The table below lists band gap and formation energy for 10 crystals of space group C2 that contain germanium. All values are calculated, using PBEsol in CP2K 2026.2.

```
crystal    band gap (eV)  formation energy (eV/atom)
Ta3SiGe5             0.0                      -0.317
Si3Ge5Pb2            0.0                       0.168
Zr2Si3Ge             0.0                      -0.651
V2Si3Ge              0.0                      -0.431
SiGeSe2S2            1.4                      -0.395
GeSnO4               2.2                      -1.309
TiGeO4               3.9                      -2.258
TiGe2O6              3.9                      -2.031
Si3GeO8              4.5                      -2.457
Zr2SiGeO8            4.7                      -2.652
```

- Crystals with a higher formation energy mostly have a smaller band gap. It's a tendency, not a rule.
- SiGeSe2S2 and Zr2Si3Ge go against this. SiGeSe2S2 has the higher formation energy of the two (-0.395 eV/atom against -0.651 eV/atom), but its band gap is larger: 1.4 eV against 0.0 eV.
- The formation energy ranges from -2.652 eV/atom for Zr2SiGeO8 to 0.168 eV/atom for Si3Ge5Pb2.
- Group the crystals by whether they contain oxygen. The 5 that do have a mean formation energy of -2.141 eV/atom. The others come to -0.325 eV/atom.